The values of effective electron mass, band gap and mean nearest-neighbour distance shown here for 10 crystals of space group I422 come from PBEsol calculations carried out in VASP.

\begin{tabular}{lrrr}
\hline
crystal & electron mass (mₑ) & band gap (eV) & mean nearest-neighbour distance (Å) \\
\hline
NaLiIn2Te4 & 0.203 & 0.45 & 2.97 \\
NaAgB2Se4 & 0.141 & 0.62 & 2.26 \\
KNaIn2Te4 & 0.234 & 0.74 & 3.01 \\
InTlAg2I4 & 0.379 & 0.75 & 3.00 \\
NaGa2TlTe4 & 0.175 & 0.78 & 2.84 \\
Al2PbTe4 & 0.158 & 0.83 & 2.75 \\
KNaAl2Te4 & 0.302 & 1.42 & 2.84 \\
NaAgB2S4 & 0.255 & 1.45 & 2.12 \\
Sr2Hf2TeO5 & 0.728 & 1.67 & 2.33 \\
CsKH2F4 & 0.521 & 6.49 & 1.60 \\
\hline
\end{tabular}

CsKH2F4 has the largest band gap in the table, at 6.49 eV, while NaLiIn2Te4 has the smallest band gap, at 0.45 eV. Broadly speaking, crystals whose effective electron mass is larger mostly have a larger band gap too. This does not hold for KNaIn2Te4 and Al2PbTe4. The effective electron mass of KNaIn2Te4 is larger (0.234 mₑ against 0.158 mₑ), but its band gap of 0.74 eV is smaller than the 0.83 eV of Al2PbTe4. InTlAg2I4 and NaAgB2S4 go against the tendency as well. With 0.379 mₑ, InTlAg2I4 has the larger effective electron mass (the figure for NaAgB2S4 is 0.255 mₑ), but at 0.75 eV its band gap is smaller than that of NaAgB2S4, 1.45 eV. The 3 crystals that contain potassium have a mean band gap of 2.88 eV, compared with 0.94 eV for the rest. As is usual with PBEsol, the calculated band gaps are likely to be smaller than the measured values.